I calculated the density and volume per atom for 11 crystals that contain mercury with r2SCAN+D4, using VASP, and list the results below.

| crystal | density (g/cm³) | volume per atom (Å³) |
|---|---|---|
| HgSe (zinc blende) | 7.9 | 29.33 |
| HgSCl (P2_1/m) | 5.9 | 24.98 |
| HgS (zinc blende) | 7.5 | 25.86 |
| HgCl (I4/mmm) | 7.1 | 27.53 |
| Cd2HgS3 (P3m1) | 5.7 | 25.42 |
| HgF (I4/mmm) | 10.0 | 18.15 |
| HgI (I4/mmm) | 7.5 | 36.28 |
| MgHgS2 (P-4m2) | 5.0 | 23.99 |
| MgHg3Te4 (P-43m) | 6.8 | 34.62 |
| HgBr (I4/mmm) | 7.6 | 30.73 |
| Hg4Te3Se (R3m) | 7.8 | 33.63 |

At the top end of density is HgF with 10.0 g/cm³. At the bottom end is MgHgS2 with 5.0 g/cm³. Sorting by volume per atom does not bring the density into any clear order.

To get a density in g/cm³, I take the mean atomic mass in u, divide it by the volume per atom in Å³, and multiply by 1.6605. Taking only the 4 crystals that contain sulfur, the mean density is 6.0 g/cm³, compared with 7.8 g/cm³ for all other entries.